The following 18 crystals that contain selenium were calculated with HSE06 in VASP, and the table reports their band gap and mean nearest-neighbour distance. The mean atomic mass column follows from the formula of each crystal and is included for reference.

```
crystal,structure,band gap (eV),mean atomic mass (u),mean nearest-neighbour distance (Å)
Mg4SeO3,Pm-3m,4.67,28.0,2.319
Mg2SeS,P-4m2,3.84,39.9,2.490
Sc2SeC,R3m,1.51,45.2,2.244
Cu2SiSeS2,Imm2,1.37,49.7,2.205
Mg5HgSe2S4,P3m1,2.24,50.7,2.477
MgZn3Se2S2,R3m,2.67,55.3,2.400
MnBeSe2,P-4m2,1.99,55.5,2.342
AlGaCu2Se4,P222_1,1.78,67.5,2.415
CdCu2SnSe2S2,Fmm2,0.98,72.5,2.409
CdCu2SnSe2S2,C2,0.96,72.5,2.401
AlAgSe2,P-4m2,1.83,73.2,2.476
Ga2Se3,Cc,2.14,75.3,2.385
ZnCdSe2,R3m,1.69,83.9,2.516
SnSe2,I-42d,2.35,92.2,2.539
ScAuSe2,R-3m,1.79,100.0,2.484
BaSe,CsCl type,2.11,108.2,3.435
Pb2SeS,P-3m1,0.80,131.4,3.027
Pb4TeSeS2,P2/m,0.63,137.4,3.044
```

Among the crystals listed, BaSe has the largest mean nearest-neighbour distance, at 3.435 Å, while Cu2SiSeS2 has the smallest, at 2.205 Å. Crystals with a larger mean nearest-neighbour distance tend to have a higher mean atomic mass as well, although the trend is not without exceptions. A case that does not fit is the comparison of Mg2SeS (mean nearest-neighbour distance 2.490 Å, mean atomic mass 39.9 u) with Ga2Se3 (mean nearest-neighbour distance 2.385 Å, mean atomic mass 75.3 u), where the larger mean nearest-neighbour distance is accompanied by a lower mean atomic mass. For Mg2SeS the mean nearest-neighbour distance is 2.490 Å and the mean atomic mass 39.9 u. For ScAuSe2 the values are 2.484 Å and 100.0 u, so only the mean atomic mass differs appreciably.

These results do not indicate whether every crystal listed can be made. Some of them exist only on paper.